### Outward shift of the neighbours, maximum shift of a host atom and defect formation energy of point defects in crystals that contain indium

The table below lists outward shift of the neighbours, maximum shift of a host atom and defect formation energy for 14 point defects in crystals that contain indium, calculated with PET-OMat-S+D3(BJ) in UPET.

```
crystal	crystal structure	defect	mean outward shift of neighbours (Å)	max. shift of a host atom (Å)	defect formation energy (eV)
InP	zinc blende	P-on-In antisite, cell of 32 atoms	-0.244	0.24	2.4
AlGa2In3As3P3	P31m	P-on-As antisite (next to 1 Al and 3 In), cell of 36 atoms	-0.068	0.08	-0.3
Ga3InSe2S2	P3m1	S-on-In antisite, cell of 32 atoms	-0.025	0.81	2.1
In4Se3S	P3m1	In vacancy (site 4 of 4), cell of 31 atoms	0.023	1.21	2.6
AlGaInAs3	Cm	Al vacancy (site 2 of 2), cell of 23 atoms	-0.234	0.60	3.2
Ga3InSe3S	P3m1	Ga-on-In antisite, cell of 32 atoms	-0.138	0.20	-0.3
In5SbAs2P2	R3m	P-on-As antisite (site 2 of 2), cell of 30 atoms	-0.068	0.07	0.0
Al2In4SbAs5	Cm	In-on-Al antisite (next to 4 As), cell of 36 atoms	0.149	0.16	0.4
InCuGeSe4	I-4	Cu-on-In antisite, cell of 35 atoms	-0.223	0.23	1.6
Ga7InSe8	Cm	Ga vacancy (site 4 of 7), cell of 31 atoms	-0.291	1.29	2.2
GaInO3	R3c	Ga vacancy, cell of 39 atoms	0.184	0.24	8.9
Al2GaIn2P5	Cm	In-on-Al antisite (site 1 of 2), cell of 30 atoms	0.151	0.15	0.8
AlInSbAs	Pmm2	As-on-In antisite, cell of 32 atoms	-0.023	0.07	1.2
LuScAlInO6	R3	Al-on-Sc antisite, cell of 40 atoms	-0.128	0.16	2.0
```

In most pairs of crystals, the one with the higher defect formation energy also has the larger maximum shift of a host atom. The As-on-In antisite in AlInSbAs and the Ga-on-In antisite in Ga3InSe3S go against this tendency. The As-on-In antisite in AlInSbAs has the higher defect formation energy (1.2 eV against -0.3 eV), yet its maximum shift of a host atom is smaller (0.07 Å against 0.20 Å). A further exception is the Ga vacancy in GaInO3 compared with the Ga vacancy in Ga7InSe8. Although the Ga vacancy in GaInO3 has a higher defect formation energy (8.9 eV versus 2.2 eV), its maximum shift of a host atom of 0.24 Å is smaller than the 1.29 Å found for the Ga vacancy in Ga7InSe8. All defects are taken as neutral. Their energies refer to atoms exchanged with the pure elements.